Here we summarize MACE-MPA-0 calculations in MACE of the maximum shift of a host atom and defect formation energy for 8 point defects in crystals that contain zirconium.

```
crystal     crystal structure                                      defect  max. shift of a host atom (Å)  defect formation energy (eV)
Zr2HfNb3N6               Amm2            H interstitial, cell of 25 atoms                           0.04                         0.759
ZrMoN2                  P-6m2                 N vacancy, cell of 35 atoms                           0.05                         2.315
Zr2SiGeO8                 I-4  O vacancy (next to 1 Si), cell of 23 atoms                           0.13                         5.592
ZrSi                     Pnma            O interstitial, cell of 33 atoms                           0.13                        −2.360
Ba2ZrSnO6              P4/mmm                Ba vacancy, cell of 29 atoms                           0.20                         7.898
BaZrO3                 I4/mcm                Ba vacancy, cell of 29 atoms                           0.24                         7.962
Zr3HfO8                 P-4m2  Zr vacancy (site 1 of 2), cell of 47 atoms                           0.43                        15.165
ZrHf2TiO8               I-42m                Hf vacancy, cell of 23 atoms                           0.85                        15.862
```

Crystals with a larger maximum shift of a host atom mostly have a higher defect formation energy as well, though the trend is not strict. The trend does not hold for the O interstitial in ZrSi and the N vacancy in ZrMoN2. With 0.13 Å against 0.05 Å, the O interstitial in ZrSi has the larger maximum shift of a host atom, and still its defect formation energy, at −2.360 eV, is lower than that of the N vacancy in ZrMoN2, at 2.315 eV. If we split the table, the 5 crystals that contain oxygen come to a mean defect formation energy of 10.496 eV, compared with 0.238 eV for the remaining ones. For the defect energies, the defects are neutral and atoms are exchanged with the pure elements.